**Point defects in crystals that contain sulfur: defect formation energy, gap between filled and empty levels and maximum shift of a host atom**

Listed here are 9 point defects in crystals that contain sulfur together with their defect formation energy, gap between filled and empty levels and maximum shift of a host atom. The calculations used PBE as implemented in VASP.

```
crystal,crystal structure,defect,defect formation energy (eV),gap between filled and empty levels (eV),max. shift of a host atom (Å)
NiS,P4_2/mmc,"H interstitial, cell of 33 atoms",-0.033,0.00,0.07
Zn5CdS6,P3m1,"Li interstitial, cell of 37 atoms",0.592,0.00,0.10
Hg6TeSe2S3,P3m1,"Hg vacancy (site 5 of 6), cell of 35 atoms",2.063,0.00,0.21
Cd3TeSeS,Imm2,"Te-on-S antisite, cell of 30 atoms",0.356,0.51,0.25
TlBiS2,R-3m,"Bi vacancy, +1.5% biaxial strain in the (0001) plane, cell of 27 atoms",3.342,0.00,0.32
Cd7Se2S5,R3m,"Cd interstitial, cell of 43 atoms",2.146,0.00,0.42
Mg4TeSeS2,P3m1,"Te vacancy, cell of 31 atoms",2.757,1.20,0.46
Zn5Se2S3,Cm,"Se vacancy (site 2 of 2), cell of 29 atoms",3.236,1.48,0.68
Cr4AlCuS8,F-43m,"C interstitial, cell of 29 atoms",3.462,0.33,0.90
```

On the whole, maximum shift of a host atom follows defect formation energy: where the defect formation energy is higher, the maximum shift of a host atom tends to be larger. Compare the Bi vacancy in TlBiS2 with the Te vacancy in Mg4TeSeS2. The Bi vacancy in TlBiS2 has the higher defect formation energy, 3.342 eV against 2.757 eV, and still its maximum shift of a host atom of 0.32 Å is smaller than the 0.46 Å of the Te vacancy in Mg4TeSeS2. The largest maximum shift of a host atom in the table belongs to the C interstitial in Cr4AlCuS8, at 0.90 Å, and the smallest to the H interstitial in NiS, at 0.07 Å. The energies assume neutral defects and atoms exchanged with the pure elements.